For 14 crystals that contain copper I ran PBEsol+U calculations in SIESTA 5.4.2. The table gives the resulting band gaps. I relaxed all crystal structures with PBEsol before these calculations. The mean atomic mass is not a calculated result. It follows from the formula.

```
crystal             mean atomic mass (u)  band gap (eV)
Cs2CuAuO2 (C2/m)                   93.06            1.5
InCuO2 (R-3m)                      52.59            0.4
Y2InCu3O6 (C2/m)                   48.27            2.0
Cu2O (Pn-3m)                       47.70            0.7
ScIn2Cu3O6 (C2/m)                  46.77            1.0
AlInCu2O4 (P-3m1)                  41.61            0.9
AlGa3Cu4O8 (P-3m1)                 38.65            1.3
CuCrO2 (C2/m)                      36.88            1.9
CuSeO4 (Cmcm)                      34.42            0.4
NaCuO (I4/mmm)                     34.18            1.6
Na3LiCu4O4 (Imm2)                  32.84            1.7
NaLiCu2O2 (Immm)                   31.50            1.7
Cu2SeSO8 (Amm2)                    30.51            0.3
NaLi3Cu4O4 (Imm2)                  30.17            1.7
```

The band gap is largest for Y2InCu3O6, with 2.0 eV, and smallest for Cu2SeSO8, with 0.3 eV. There is no obvious link between the band gap and the mean atomic mass in these data. The 4 crystals that contain sodium have a mean band gap of 1.7 eV. The others average 1.0 eV.